**A table of calculated mean nearest-neighbour distance and effective electron mass for crystals of three elements**

The table lists the mean nearest-neighbour distance and effective electron mass of 14 crystals of three elements, calculated with PBEsol in GPAW.

```
crystal                    mean nearest-neighbour distance (Å)  electron mass (mₑ)
YAlSe3 (R32)                                            2.6257                0.64
ZnCdSe2 (R3m)                                           2.4876                0.07
Ge3Sn3N8 (Pm)                                           1.9015                0.16
AlGa2As3 (P-4m2)                                        2.4614                0.05
MgSn2Br6 (P-31m)                                        2.7534                0.33
Ag2CO3 (P2_1/m)                                         1.5882                0.79
AlGa2Sb3 (P3m1)                                         2.6492                0.02
LaLuS3 (Pnma)                                           2.6599                0.99
KSnF3 (cubic perovskite)                                2.5124                0.38
Cd4SeS3 (P-43m)                                         2.5366                0.09
ZnCd2F6 (Immm)                                          2.2071                0.37
AlInS3 (P6_3/mmc)                                       2.4171                0.14
CsMnH3 (cubic perovskite)                               2.2245                0.32
Cs2SnBr6 (Fm-3m)                                        2.8892                0.34
```

The largest effective electron mass in the table was found for LaLuS3, at 0.99 mₑ, and the smallest for AlGa2Sb3, at 0.02 mₑ. The values gave no indication of a clear link between the mean nearest-neighbour distance and the effective electron mass. The crystals AlGa2Sb3 and LaLuS3 had nearly the same mean nearest-neighbour distance (2.6492 Å and 2.6599 Å) but clearly different values of effective electron mass (0.02 mₑ and 0.99 mₑ).